# Calculated values of density, volume per atom and minimum direct gap for crystals that contain selenium

The table lists 10 crystals that contain selenium together with their density, volume per atom and minimum direct gap, calculated with MS2 in VASP 6.6.1. No calculation enters the mean atomic mass, which is given by the formula of each crystal.

```
crystal      structure  density (g/cm³)  volume per atom (Å³)  minimum direct gap (eV)  mean atomic mass (u)
Pb2TeSe             Pm             8.32                  31.0                      0.4                155.24
BaSe         rock salt             4.94                  36.3                      2.5                108.15
CdHgSeS           Pmm2             6.44                  27.3                      0.2                106.01
MgHgSe2          P-4m2             5.76                  27.6                      0.9                 95.71
Cd4TeSeS2           Cm             5.28                  28.3                      0.8                 90.04
Cd2SeS          P6_3mc             5.16                  27.0                      1.1                 83.96
Cd2SeS           P-4m2             5.16                  27.0                      1.1                 83.96
SrSe         rock salt             4.49                  30.8                      3.2                 83.30
Mg3CdTe2Se2       Pmmm             5.23                  23.7                      0.6                 74.81
Zn2SeS           P-4m2             4.80                  20.9                      2.0                 60.45
```

A higher density goes, as a rule, with a smaller minimum direct gap. An exception is MgHgSe2 compared with Mg3CdTe2Se2. Although MgHgSe2 has the higher density, 5.76 g/cm³ against 5.23 g/cm³, its minimum direct gap of 0.9 eV is larger than the 0.6 eV of Mg3CdTe2Se2. With respect to the minimum direct gap, the extremes are SrSe at 3.2 eV and CdHgSeS at 0.2 eV.